## Crystals of space group R-3m compared by densities of states near the Fermi level

Calculations with LAK in VASP give the densities of states near the Fermi level shown here. The set holds 16 crystals of space group R-3m. All structures come from an earlier relaxation with r2SCAN. The calculations do not give the mean atomic mass. It follows directly from the formula.

| crystal | mean atomic mass (u) | DOS within 0.2 eV of the Fermi level (states/eV per atom) |
|---|---|---|
| ScAlGeO | 40 | 0.10 |
| Hf5Al2C3 | 98 | 0.22 |
| ScZrN2 | 41 | 0.24 |
| Al3Pt | 69 | 0.25 |
| ZrNbC2 | 52 | 0.26 |
| In2TeO | 93 | 0.28 |
| TiNbC2 | 41 | 0.29 |
| TiMoC2 | 42 | 0.31 |
| ZrTiS4 | 45 | 0.31 |
| ScInGeO | 62 | 0.33 |
| BaNa6As | 44 | 0.43 |
| BaNa6Sb | 50 | 0.46 |
| BaNa6P | 38 | 0.47 |
| NiPdO2 | 49 | 0.60 |
| Ti2N | 37 | 0.79 |
| TiPt | 121 | 1.23 |

No clear link between density of states near the Fermi level and mean atomic mass appears here. Here is a group series: BaNa6P 0.47 states/eV per atom, BaNa6As 0.43 states/eV per atom, BaNa6Sb 0.46 states/eV per atom. The density of states near the Fermi level is not monotonic along it. The highest density of states near the Fermi level belongs to TiPt (1.23 states/eV per atom). The lowest density of states near the Fermi level belongs to ScAlGeO (0.10 states/eV per atom). A mean density of states near the Fermi level of 0.19 states/eV per atom holds for the 3 crystals that contain aluminium. The remaining crystals average 0.46 states/eV per atom.